Here are 13 crystals with the cubic Laves structure. For each I give the lattice parameter a and bulk modulus as I calculated them at the PBE level with VASP 6.6.1.

| crystal | a (Å) | bulk modulus (GPa) |
|---|---|---|
| CdPt2 | 7.57 | 160 |
| CaPt2 | 7.71 | 134 |
| NaPt2 | 7.58 | 124 |
| HfAl2 | 7.47 | 119 |
| CaPd2 | 7.74 | 94 |
| CaNi2 | 7.20 | 91 |
| ScAl2 | 7.59 | 88 |
| LuAl2 | 7.76 | 84 |
| YAl2 | 7.87 | 80 |
| LaMg2 | 8.78 | 36 |
| KSn2 | 9.21 | 26 |
| Li2Pb | 7.99 | 25 |
| CsZn2 | 9.12 | 13 |

I see a general trend: a higher bulk modulus usually comes with a smaller lattice parameter a. I'd point out CaPt2 and CaNi2 as a counterexample. CaPt2 has a bulk modulus of 134 GPa and CaNi2 one of 91 GPa, while their lattice parameters a are 7.71 Å and 7.20 Å, so the lattice parameter a of CaPt2 is larger. If I take only the 3 crystals that contain platinum, the bulk modulus averages 139 GPa. The others average 66 GPa. In CaNi2 91 GPa, CaPd2 94 GPa, CaPt2 134 GPa, each step down the group gives a larger value of bulk modulus.